**Results for crystals of three elements: refractive index at 589 nm, extinction coefficient at 589 nm and mean nearest-neighbour distance**

In this round I calculated refractive index at 589 nm, extinction coefficient at 589 nm and mean nearest-neighbour distance for 8 crystals of three elements using VASP with TPSS, and I list the values here.

| crystal | refractive index at 589 nm | extinction coefficient at 589 nm | mean nearest-neighbour distance (Å) |
|---|---|---|---|
| Al2AsN (Cm) | 3.45 | 0.1 | 2.050 |
| Zr3HfO8 (I-42m) | 2.39 | 0.0 | 2.083 |
| CaNbO3 (R-3c) | 0.88 | 0.3 | 2.104 |
| PbTiO3 (cubic perovskite) | 3.28 | 0.0 | 2.133 |
| SrNbO3 (R-3c) | 0.35 | 0.5 | 2.163 |
| GaInS3 (Cc) | 2.74 | 0.1 | 2.303 |
| TiPbS3 (cubic perovskite) | 3.06 | 3.0 | 2.571 |
| TiPbSe3 (cubic perovskite) | 2.52 | 2.8 | 2.699 |

Of the crystals in the table, Al2AsN has the highest refractive index at 589 nm (3.45) and SrNbO3 the lowest refractive index at 589 nm (0.35). The values of refractive index at 589 nm do not follow the extinction coefficient at 589 nm in any obvious way. The mean refractive index at 589 nm differs between the two groups, at 1.73 for the 4 crystals that contain oxygen and 2.94 for all others.